## Data memo: distance to the site's neighbours, change in volume per atom and gap between filled and empty levels of platinum-doped crystals

Scope: 7 platinum-doped crystals. Quantities: distance to the site's neighbours, change in volume per atom and gap between filled and empty levels. Method: PBEsol, run in the unnamed plane-wave code.

| crystal | crystal structure | defect | mean distance to neighbours (Å) | change in volume (%) | gap between filled and empty levels (eV) |
|---|---|---|---|---|---|
| Ba2CoO4 | Pnma | Pt-doped, cell of 28 atoms | 1.9266 | 1.616 | 0.000 |
| ScNiSb | half-Heusler | Pt-doped, cell of 48 atoms | 2.6893 | 1.031 | 0.204 |
| CdSiP2 | I-42d | Pt-doped, cell of 40 atoms | 2.3399 | -1.502 | 0.447 |
| Si3N4 | P6_3/m | Pt-doped, cell of 42 atoms | 1.9956 | 1.202 | 0.398 |
| Cu2ZnSnS4 | I-42m | Pt-doped, cell of 40 atoms | 2.3386 | 0.729 | 0.000 |
| GaN | zinc blende | Pt-doped, cell of 54 atoms | 2.0865 | 0.874 | 0.117 |
| PbSe | rock salt | Pt-doped, cell of 32 atoms | 2.6595 | -3.258 | 0.000 |

In this table, the gap between filled and empty levels and the distance to the site's neighbours show no clear relation.